Crystals that contain lead: band gaps

For 10 crystals that contain lead, band gaps were computed with HSE06, using the unnamed plane-wave code, and are collected below. Relaxation of the structures was done separately, with r2SCAN, ahead of these runs. The mean atomic mass follows from the formula alone and is not an output of the runs.

| crystal | mean atomic mass (u) | band gap (eV) |
|---|---|---|
| BaPb3 (R-3m) | 189.7 | 0.0 |
| SiGe2Pb3 (P3m1) | 132.5 | 0.0 |
| La2ZrPbO6 (R32) | 67.2 | 2.8 |
| PbTiO3 (P4mm) | 60.6 | 3.1 |
| SiPbO3 (cubic perovskite) | 56.7 | 2.8 |
| Ti2SnPbO6 (I4mm) | 51.8 | 2.3 |
| ZrFe2PbO6 (R32) | 50.6 | 1.9 |
| Sc2ZrPbO6 (R32) | 48.4 | 3.5 |
| ZrAl2PbO6 (R32) | 44.8 | 3.2 |
| Li2PbF6 (P321) | 37.2 | 5.5 |

Sorting by band gap roughly reverses the order by mean atomic mass, with a larger band gap usually meaning a lower mean atomic mass. Not every pair follows the tendency. The band gap of PbTiO3 is larger than that of ZrFe2PbO6 (3.1 eV versus 1.9 eV), while its mean atomic mass of 60.6 u is higher than the 50.6 u of ZrFe2PbO6.